### Effective electron mass and transverse speed of sound across crystals of three elements

Each row holds one of 10 crystals of three elements, with its effective electron mass and transverse speed of sound as calculated by r2SCAN in VASP 6.6.1.

| crystal | structure | electron mass (mₑ) | transverse speed of sound (km/s) |
|---|---|---|---|
| AlGa2Sb3 | I-4m2 | 0.1 | 2.581 |
| ScInN2 | P4/mmm | 0.1 | 4.435 |
| ScInN2 | Pmm2 | 0.3 | 3.114 |
| CdAs2O6 | P-31m | 0.3 | 3.449 |
| Al6AsN5 | P31m | 0.3 | 5.427 |
| K3SeF | Pm-3m | 0.3 | 2.464 |
| K4I3Cl | Pm-3m | 0.4 | 1.585 |
| K2SnCl6 | Fm-3m | 0.5 | 1.787 |
| LaLuO3 | P3m1 | 1.2 | 2.044 |
| CaPb3F8 | Pm-3m | 1.9 | 2.033 |

At 5.427 km/s, the transverse speed of sound of Al6AsN5 is the highest in the table. K4I3Cl sits at the other end with 1.585 km/s. A larger effective electron mass generally goes with a lower transverse speed of sound in this table. Compare Al6AsN5 with AlGa2Sb3: Al6AsN5 has a larger effective electron mass (0.3 mₑ against 0.1 mₑ), and still its transverse speed of sound is higher (5.427 km/s against 2.581 km/s). For the 3 crystals that contain nitrogen, the transverse speed of sound averages 4.325 km/s, compared with 2.278 km/s for the rest.